The Young's modulus, bulk modulus and minimum optical phonon frequency in the following table were computed in UPET with PET-OMat-S, for 9 crystals of space group C2/m.

\begin{tabular}{lrrr}
\hline
crystal & Young's modulus (GPa) & bulk modulus (GPa) & min. optical phonon at Γ (cm⁻¹) \\
\hline
Al3Co2Cu & 159.7 & 132.0 & 116.5 \\
Fe2Co5 & 168.0 & 174.8 & 116.3 \\
Y2Sc2InN5 & 262.0 & 165.2 & 113.6 \\
Y5InN6 & 242.2 & 149.5 & 85.1 \\
Cu2Pd5 & 121.9 & 154.2 & 84.8 \\
Ge4C & 134.1 & 81.1 & 64.2 \\
CsKCr4As4 & 63.7 & 47.7 & 59.1 \\
Cd4Co3 & 65.8 & 81.9 & 47.8 \\
YGaInAs3 & 56.3 & 59.6 & -95.0 \\
\hline
\end{tabular}

The lowest minimum optical phonon frequency belongs to YGaInAs3, at -95.0 cm⁻¹. The highest belongs to Al3Co2Cu, at 116.5 cm⁻¹. Crystals with a higher Young's modulus mostly have a higher minimum optical phonon frequency as well. Y2Sc2InN5 and Al3Co2Cu go against this. The Young's modulus of Y2Sc2InN5 is higher (262.0 GPa against 159.7 GPa), but its minimum optical phonon frequency is lower than that of Al3Co2Cu (113.6 cm⁻¹ against 116.5 cm⁻¹). In the phonon table, a negative frequency stands for an imaginary one. It means the structure is not stable in this form.